We calculated the volume per atom and density for 8 crystals that contain tungsten, using AM05 in VASP, and collected the results in the table that follows. Keep in mind that the mean atomic mass is fixed by the formula and isn't calculated.

| crystal | structure | mean atomic mass (u) | volume per atom (Å³) | density (g/cm³) |
|---|---|---|---|---|
| TaCr2WP4 | Amm2 | 74 | 13.344 | 9.2 |
| TiTaAlW | F-43m | 110 | 15.932 | 11.5 |
| RuWCN | P6_3mc | 78 | 10.154 | 12.7 |
| RhIrW6 | Pm-3 | 175 | 15.046 | 19.3 |
| TaWMo2P4 | Amm2 | 85 | 14.370 | 9.8 |
| NbW | CsCl type | 138 | 16.377 | 14.0 |
| TiWC2 | R-3m | 64 | 9.974 | 10.6 |
| NbW6 | I4/mmm | 171 | 15.722 | 18.0 |

NbW comes out with the largest volume per atom in the table, 16.377 Å³, while TiWC2 has the smallest, 9.974 Å³. There is a tendency here: where the mean atomic mass is higher, the volume per atom is usually larger too. The tendency does not hold for every pair. RhIrW6 has the higher mean atomic mass (175 u against 110 u for TiTaAlW), yet its volume per atom of 15.046 Å³ is smaller than that of TiTaAlW, at 15.932 Å³.